Young's modulus, Poisson's ratio and lattice parameter a in a set of crystals of space group Pmmm that contain niobium

Below are 16 crystals of space group Pmmm that contain niobium. Their Young's modulus, Poisson's ratio and lattice parameter a come from PET-OMAD-S calculations carried out in UPET 0.3.1. Not all of these crystals have been made, and calculations like these cannot show whether they can be.

| crystal | Young's modulus (GPa) | Poisson's ratio | a (Å) |
|---|---|---|---|
| Ti3NbSi2Ge2 | 118.0 | 0.3537 | 3.58 |
| Nb3Al5 | 198.9 | 0.2427 | 3.77 |
| TiTaNb2 | 57.1 | 0.4325 | 3.27 |
| Ta3NbC4 | 384.1 | 0.2858 | 3.14 |
| NbPtSi2 | 165.0 | 0.3622 | 3.38 |
| TaNbW2 | 180.7 | 0.3658 | 3.20 |
| YNbB4 | 424.8 | 0.1575 | 3.14 |
| Ti2Nb2PdSi3 | 162.8 | 0.3343 | 3.65 |
| Hf2TaNbSi4 | 140.6 | 0.3482 | 3.64 |
| TiNbAl12W2 | 204.0 | 0.2332 | 3.76 |
| HfTi2NbSi4 | 100.1 | 0.3772 | 3.59 |
| Ti2NbVPdSi3 | 165.5 | 0.3328 | 3.61 |
| Ti2NbVSi4 | 135.5 | 0.3502 | 3.46 |
| ZrNbSi2 | 139.3 | 0.3448 | 3.67 |
| Ti2TaNbSi4 | 155.5 | 0.3274 | 3.52 |
| TiNbSiGe | 140.4 | 0.3388 | 3.55 |

The highest Poisson's ratio belongs to TiTaNb2, at 0.4325. The lowest belongs to YNbB4, at 0.1575. Comparing any two crystals, the one with the higher Young's modulus usually has the lower Poisson's ratio.

The tendency does not hold for TaNbW2 and TiNbSiGe. Although TaNbW2 has the higher Young's modulus, 180.7 GPa compared with 140.4 GPa, its Poisson's ratio of 0.3658 is higher than the 0.3388 of TiNbSiGe. The 10 crystals that contain silicon have a mean Poisson's ratio of 0.3470, the others one of 0.2863.